How films with (100) faces that contain germanium compare in density of states near the Fermi level, surface energy and work function

The table below lists the density of states near the Fermi level, surface energy and work function of 7 films with (100) faces that contain germanium, all calculated with PBE in VASP 6.6.1.

| crystal | crystal structure | film | DOS within 0.2 eV of the Fermi level (states/eV per atom) | surface energy (J/m²) | work function (eV) |
|---|---|---|---|---|---|
| GeAs(100) | I4mm | 5.6 Å | 0.537 | 0.560 | 4.77 |
| CoAuGe2(100) | Pmn2_1 | 3.6 Å | 0.615 | 0.801 | 4.45 |
| TiMoSi2Ge2(100) | C2 | 6.3 Å | 0.695 | 1.564 | 4.33 |
| CoGe(100) | C2/m | 11.6 Å | 0.747 | 1.653 | 4.45 |
| Hf3Ge2(100) | P4/mbm | 10.8 Å | 0.885 | 2.119 | 3.86 |
| Mn2FeGe(100) | Ama2 | 8.3 Å | 1.010 | 1.794 | 4.57 |
| Ti2Ni2SiGe(100) | Pmn2_1 | 7.4 Å | 1.068 | 2.333 | 4.42 |

In most rows, surface energy and density of states near the Fermi level move together: a higher surface energy usually comes with a higher density of states near the Fermi level. Hf3Ge2(100) and Mn2FeGe(100) do not fit the pattern. The surface energy of Hf3Ge2(100), 2.119 J/m², is higher than that of Mn2FeGe(100), 1.794 J/m², but its density of states near the Fermi level is lower: 0.885 states/eV per atom versus 1.010 states/eV per atom. Across the table, surface energies run from 0.560 J/m² for GeAs(100) to 2.333 J/m² for Ti2Ni2SiGe(100).